The table lists the change in volume per atom, distance to the site's neighbours and density of states near the Fermi level of 11 point defects in crystals that contain tin, calculated with PBEsol in GPAW.

```
crystal      crystal structure                      defect  change in volume (%)  mean distance to neighbours (Å)  DOS within 0.4 eV of the Fermi level (states/eV per atom)
Fe3Sn                 P6_3/mmc                      25% Pb                   1.8                           2.7268                                                       0.74
In2AuSn2                  Aea2                      25% Zn                  −0.1                           2.8272                                                       0.44
NiCu3Ag2Sn2               Amm2                      25% Bi                   2.7                           2.8901                                                       0.38
LiCdSn                P6_3/mmc                    16.7% Zn                  −2.9                           2.6199                                                       0.32
Cu2AgSn                   Pmm2                      25% Zn                  −3.4                           2.7105                                                       0.28
Si5Sn7                    P3m1                    14.3% Al                  −3.3                           2.6469                                                       0.22
Si3Ge2SnC2                P3m1  Sb-doped, cell of 32 atoms                   0.7                           2.1940                                                       0.17
Si2Ge3Sn                  P3m1                    8.33% Sb                   2.1                           2.6860                                                       0.16
Si3GeSnC3                   Cm                     8.33% P                   1.5                           2.2558                                                       0.14
Si2GeSn                   P3m1                    5.56% In                   1.1                           2.6618                                                       0.13
Si7Sn9                    Cmm2                     7.14% B                  −2.6                           2.3115                                                       0.12
```

As a tendency, a larger distance to the site's neighbours goes with a higher density of states near the Fermi level. A few crystals may depart from it. Not every pair follows the tendency. Si2Ge3Sn with 8.33% Sb has the larger distance to the site's neighbours (2.6860 Å, compared with 2.6199 Å for LiCdSn with 16.7% Zn), yet its density of states near the Fermi level is lower (0.16 states/eV per atom, compared with 0.32 states/eV per atom). With 0.74 states/eV per atom, the density of states near the Fermi level of Fe3Sn with 25% Pb is the highest in the table. The density of states near the Fermi level of Si7Sn9 with 7.14% B, 0.12 states/eV per atom, is the lowest. Fe3Sn with 25% Pb and Cu2AgSn with 25% Zn have nearly the same distance to the site's neighbours (2.7268 Å and 2.7105 Å), but clearly different values of density of states near the Fermi level: 0.74 states/eV per atom and 0.28 states/eV per atom. If we take only the 6 crystals that contain silicon, the mean density of states near the Fermi level is 0.16 states/eV per atom. The crystals outside this group give a mean of 0.43 states/eV per atom.